### Table of band gap, formation energy and mean nearest-neighbour distance for crystals that contain tin

This table covers 13 crystals that contain tin. Its columns hold the band gap, formation energy and mean nearest-neighbour distance, which we obtain from rSCAN calculations in VASP 6.6.1.

```
crystal,band gap (eV),formation energy (eV/atom),mean nearest-neighbour distance (Å)
Ge3Sn2C7 (P3m1),0.00,1.0453,1.81
Ge3Sn2Pb7 (P3m1),0.00,0.2337,2.80
GeSn (Imm2),0.00,0.0566,2.62
Ge3Sn3N8 (R-3m),0.93,0.0370,1.98
Sn3PbTe4 (Pm-3m),0.17,-0.3193,3.21
Cu2HgSnSe4 (I-42m),0.00,-0.3346,2.47
NdAu2Sn2 (I4/mmm),0.00,-0.5592,2.90
CsSnBr3 (cubic perovskite),0.69,-1.4325,3.16
SnO2 (I4_1/amd),2.30,-1.8852,2.05
Al2SnPbO6 (P4/mmm),0.00,-2.1362,1.99
HfSnPb2O6 (P4mm),2.85,-2.2884,2.13
Si2GeSnO8 (P1),3.69,-2.3300,1.69
Sc2SnPbO6 (R-3),3.74,-2.6288,2.09
```

On the whole, the crystals with the higher formation energy have the smaller band gap. Compare Ge3Sn3N8 and Al2SnPbO6. The formation energy of Ge3Sn3N8 is higher, 0.0370 eV/atom against -2.1362 eV/atom, but its band gap is larger: 0.93 eV against 0.00 eV. The formation energy is highest for Ge3Sn2C7 and lowest for Sc2SnPbO6: 1.0453 eV/atom against -2.6288 eV/atom.